# Calculated density of states near the Fermi level and work function of films that contain hafnium

The table lists the calculated density of states near the Fermi level and work function of 6 films that contain hafnium, obtained with optB86b-vdW in VASP. The structures had been relaxed with PBEsol before these calculations.

```json
[
  {"crystal": "Lu3Hf2(0001)", "crystal structure": "–", "film": "13 Å, Hf at the surface", "DOS within 0.2 eV of the Fermi level (states/eV per atom)": 1.96, "work function (eV)": 4.3},
  {"crystal": "HfMnAl2Ge2(100)", "crystal structure": "–", "film": "8 Å, Hf at the surface", "DOS within 0.2 eV of the Fermi level (states/eV per atom)": 0.53, "work function (eV)": 3.7},
  {"crystal": "Zr2HfN3(10-10)", "crystal structure": "P-3m1", "film": "11.1 Å", "DOS within 0.2 eV of the Fermi level (states/eV per atom)": 0.39, "work function (eV)": 4.0},
  {"crystal": "HfWO4(010)", "crystal structure": "Pmmm", "film": "10.3 Å", "DOS within 0.2 eV of the Fermi level (states/eV per atom)": 0.36, "work function (eV)": 5.7},
  {"crystal": "HfTi2CN2(010)", "crystal structure": "Imm2", "film": "8.7 Å", "DOS within 0.2 eV of the Fermi level (states/eV per atom)": 0.29, "work function (eV)": 3.2},
  {"crystal": "HfTiSi2(100)", "crystal structure": "–", "film": "7 Å, Hf at the surface", "DOS within 0.2 eV of the Fermi level (states/eV per atom)": 0.50, "work function (eV)": 3.8}
]
```

The data show no clear connection between the density of states near the Fermi level and the work function.